### Table of Fermi velocity and density of states near the Fermi level for crystals that contain titanium

With SIESTA 5.4.2, the Fermi velocity and density of states near the Fermi level were computed at the vdW-DF2 level for 9 crystals that contain titanium, which are collected in the following table. These calculations were performed on structures that had already been relaxed at the PBEsol level. The column for the mean atomic mass is derived from the chemical formula of each crystal.

\begin{tabular}{lrrr}
\hline
crystal & mean Fermi velocity (×10⁵ m/s) & mean atomic mass (u) & DOS within 0.2 eV of the Fermi level (states/eV per atom) \\
\hline
TiTa2 (P-3m1) & 3.05 & 136.59 & 1.6 \\
TiGa2Ag (P-6m2) & 3.62 & 73.80 & 0.6 \\
TiAl2Ag (P-6m2) & 3.75 & 52.43 & 0.5 \\
HfTiGe2 (Amm2) & 3.81 & 92.90 & 0.4 \\
TiNbSiC (R3m) & 4.15 & 45.22 & 0.6 \\
TiAgPt2 (P-6m2) & 4.79 & 136.47 & 0.7 \\
TiNbSi2 (Immm) & 5.42 & 49.24 & 0.5 \\
ZrTiN2 (R-3m) & 6.42 & 41.78 & 0.4 \\
ZrTiN2 (P4/mmm) & 7.01 & 41.78 & 0.4 \\
\hline
\end{tabular}

At the upper end of the range of Fermi velocity lies ZrTiN2 (P4/mmm) with 7.01 ×10⁵ m/s. At the lower end lies TiTa2 with 3.05 ×10⁵ m/s. For most crystals in the table, a higher mean atomic mass is accompanied by a lower Fermi velocity. An exception to this tendency is TiAgPt2: its mean atomic mass is higher than that of TiAl2Ag (136.47 u against 52.43 u), yet its Fermi velocity is higher (4.79 ×10⁵ m/s against 3.75 ×10⁵ m/s). Although the mean atomic mass is almost equal for TiTa2 and TiAgPt2, at 136.59 u and 136.47 u, the Fermi velocity differs markedly: 3.05 ×10⁵ m/s for TiTa2 against 4.79 ×10⁵ m/s for TiAgPt2.